# Densities of crystals of two elements

Computed with PBEsol (VASP): densities for 9 crystals of two elements. Mean atomic masses are from the formulas, not from the runs.

| crystal | density (g/cm³) | mean atomic mass (u) |
|---|---|---|
| RbCl (rock salt) | 2.86 | 60.46 |
| Si2Ge (P-3m1) | 3.42 | 42.93 |
| SiO2 (P4_2/mnm) | 4.23 | 20.03 |
| SrO (WC type) | 5.16 | 51.81 |
| CdI2 (P-3m1) | 5.36 | 122.07 |
| WS2 (rutile) | 7.63 | 82.65 |
| RbBi2 (cubic Laves) | 7.76 | 167.81 |
| PbTe (NiAs type) | 8.20 | 167.40 |
| PbO (Cccm) | 9.41 | 111.60 |

PbO tops the table in density with 9.41 g/cm³, while RbCl sits at the bottom with 2.86 g/cm³. A higher mean atomic mass usually goes with a higher density. An exception: RbCl has a higher mean atomic mass than SiO2 (60.46 u, 20.03 u), and still its density is lower (2.86 g/cm³, 4.23 g/cm³). RbCl is less dense than SiO2 even though its atoms are heavier, because they take up more room: 35.09 Å³ per atom against 7.86 Å³. Density is mean atomic mass over volume per atom, so the larger volume outweighs the extra mass.